# Computed band gaps for crystals of three elements

For 13 crystals of three elements, the band gaps were calculated with PBEsol in Elk and are given in the table. Structure relaxation had been done separately with HSE06. Unlike the other columns, the mean atomic mass is not calculated but taken from the formula.

| crystal | band gap (eV) | mean atomic mass (u) |
|---|---|---|
| RbLiS (P4/nmm) | 2.705 | 41.49 |
| RbKS (P4/nmm) | 2.038 | 52.21 |
| CsRbS (P4/nmm) | 1.810 | 83.48 |
| NaNbO3 (P4mm) | 1.736 | 32.78 |
| CuBS2 (I-42d) | 1.591 | 34.62 |
| GeSiC2 (P-4m2) | 1.376 | 31.18 |
| CuBSe2 (I-42d) | 1.354 | 58.07 |
| MgSiP2 (I-42d) | 1.210 | 28.58 |
| MgSnO3 (cubic perovskite) | 1.018 | 38.20 |
| ScCuSe2 (R-3m) | 0.837 | 66.61 |
| ZnSnP2 (I-42d) | 0.750 | 61.51 |
| SrGeO3 (cubic perovskite) | 0.240 | 41.65 |
| PbGeO3 (cubic perovskite) | 0.000 | 65.57 |

The values of band gap span from 2.705 eV for RbLiS down to 0.000 eV for PbGeO3. No clear trend links the mean atomic mass to the band gap here. For the 3 crystals that contain rubidium, the mean band gap is 2.184 eV, against 1.011 eV for the rest.